Below are density of states near the Fermi level and longitudinal speed of sound for 6 crystals that contain silicon. Every value is a calculated result. The calculations used PBEsol and were run in VASP 6.6.1.

| crystal | structure | DOS within 0.2 eV of the Fermi level (states/eV per atom) | longitudinal speed of sound (km/s) |
|---|---|---|---|
| LaCo2Si2 | I4/mmm | 0.766 | 5.967 |
| ScSi | Cmcm | 0.520 | 7.752 |
| Co3NiSi3Ge | R3 | 0.391 | 6.948 |
| TiSi2 | Fddd | 0.363 | 8.667 |
| TiSiCN | P4/mmm | 0.330 | 9.627 |
| NiIrSi4 | P4/mmm | 0.181 | 5.937 |

- No clear tendency links the longitudinal speed of sound to the density of states near the Fermi level in these data.
- Compare LaCo2Si2 with NiIrSi4. Their longitudinal speed of sound values, 5.967 km/s and 5.937 km/s, are nearly the same. Their density of states near the Fermi level values, 0.766 states/eV per atom and 0.181 states/eV per atom, are clearly different.
- The density of states near the Fermi level is highest for LaCo2Si2 (0.766 states/eV per atom) and lowest for NiIrSi4 (0.181 states/eV per atom).